### Lattice parameter c, elastic constant C13 and shear modulus in a set of crystals with the wurtzite structure

The table below gives the lattice parameter c, elastic constant C13 and shear modulus of 8 crystals with the wurtzite structure, calculated with MACE-MPA-0+D3(BJ) in MACE.

```json
[
  {"crystal": "HgSe", "c (Å)": 7.15, "C13 (GPa)": 32.5, "shear modulus (GPa)": 9.63},
  {"crystal": "MgSe", "c (Å)": 6.80, "C13 (GPa)": 36.2, "shear modulus (GPa)": 16.34},
  {"crystal": "BP", "c (Å)": 5.28, "C13 (GPa)": 42.3, "shear modulus (GPa)": 103.86},
  {"crystal": "GaP", "c (Å)": 6.34, "C13 (GPa)": 45.0, "shear modulus (GPa)": 40.59},
  {"crystal": "GaN", "c (Å)": 5.21, "C13 (GPa)": 62.5, "shear modulus (GPa)": 100.28},
  {"crystal": "InN", "c (Å)": 5.74, "C13 (GPa)": 76.5, "shear modulus (GPa)": 51.34},
  {"crystal": "AlN", "c (Å)": 4.96, "C13 (GPa)": 98.4, "shear modulus (GPa)": 107.96},
  {"crystal": "BN", "c (Å)": 4.17, "C13 (GPa)": 144.1, "shear modulus (GPa)": 329.50}
]
```

In terms of shear modulus, BN (329.50 GPa) and HgSe (9.63 GPa) mark the two ends of the range. The shear modulus and the lattice parameter c broadly move in opposite directions: entries whose shear modulus is higher mostly have a lattice parameter c that is smaller. One departure from the trend involves BP and GaN. The shear modulus is 103.86 GPa for BP and 100.28 GPa for GaN, whereas the lattice parameter c is 5.28 Å and 5.21 Å respectively, so the lattice parameter c of BP is larger despite its higher shear modulus. The shear modulus decreases steadily through the series BN 329.50 GPa, AlN 107.96 GPa, GaN 100.28 GPa, InN 51.34 GPa, which differs only in one element taken from successive rows of the same group.